# Calculated volume per atom, density and formation energy of crystals of space group Cm

The following table gives the volume per atom, density and formation energy for 8 crystals of space group Cm. Every entry is the result of a PBEsol calculation performed with the unnamed code.

<table>
<tr><th>crystal</th><th>volume per atom (Å³)</th><th>density (g/cm³)</th><th>formation energy (eV/atom)</th></tr>
<tr><td>Hf3Ta5C5</td><td>13.49</td><td>14.2</td><td>-0.7217</td></tr>
<tr><td>Co3Ni3Sn4Te3S</td><td>17.88</td><td>8.2</td><td>-0.1662</td></tr>
<tr><td>Zn2CdTe2S</td><td>26.51</td><td>5.5</td><td>-0.4784</td></tr>
<tr><td>LuYO3</td><td>13.13</td><td>7.9</td><td>-3.5683</td></tr>
<tr><td>TaAgPt3</td><td>15.58</td><td>18.6</td><td>-0.4340</td></tr>
<tr><td>TaVMoO8</td><td>13.25</td><td>5.2</td><td>-2.3538</td></tr>
<tr><td>SiGe7Sn2</td><td>24.70</td><td>5.2</td><td>0.0418</td></tr>
<tr><td>GeSnAsP</td><td>20.76</td><td>5.9</td><td>-0.0113</td></tr>
</table>

The volume per atom ranges from 13.13 Å³ for LuYO3 to 26.51 Å³ for Zn2CdTe2S. A higher formation energy goes, in most cases, with a larger volume per atom.

Consider Co3Ni3Sn4Te3S and Zn2CdTe2S. The formation energy is -0.1662 eV/atom for Co3Ni3Sn4Te3S and -0.4784 eV/atom for Zn2CdTe2S, so Co3Ni3Sn4Te3S has the higher formation energy. Its volume per atom, however, is smaller: 17.88 Å³, as against 26.51 Å³. If I take only the 3 crystals that contain tantalum, the mean volume per atom comes to 14.11 Å³. The remaining crystals give a mean of 20.60 Å³.